## Shear modulus and maximum zone-centre phonon frequency without LO shift for a set of crystals that contain nickel

The following values of shear modulus and maximum zone-centre phonon frequency without LO shift were computed for 7 crystals that contain nickel. All calculations were performed with vdW-DF-C09 in SIESTA 5.4.2.

\begin{tabular}{lrrr}
\hline
crystal & structure & shear modulus (GPa) & max. phonon at Γ, no LO shift (cm⁻¹) \\
\hline
NiAuBi2 & P-3m1 & 27 & 166.4 \\
NiRuBi2 & P-3m1 & 43 & 192.2 \\
ZnNiBi2 & P-3m1 & 34 & 221.3 \\
NiPdTe4 & P2/m & 30 & 231.9 \\
Ni2CN & P4/mmm & 77 & 266.5 \\
FeNiPd2 & P2/m & 82 & 279.9 \\
NiH2O2 & P-3m1 & 50 & 3456.5 \\
\hline
\end{tabular}

If the crystals are compared pairwise, the one with the higher shear modulus mostly also has the higher maximum zone-centre phonon frequency without LO shift. If NiRuBi2 is compared with NiPdTe4, the tendency is seen to be reversed. The shear modulus of NiRuBi2 (43 GPa) is higher than that of NiPdTe4 (30 GPa), whereas its maximum zone-centre phonon frequency without LO shift (192.2 cm⁻¹) is lower than that of NiPdTe4 (231.9 cm⁻¹). Of the crystals listed, NiH2O2 has the highest maximum zone-centre phonon frequency without LO shift (3456.5 cm⁻¹), while NiAuBi2 has the lowest maximum zone-centre phonon frequency without LO shift (166.4 cm⁻¹).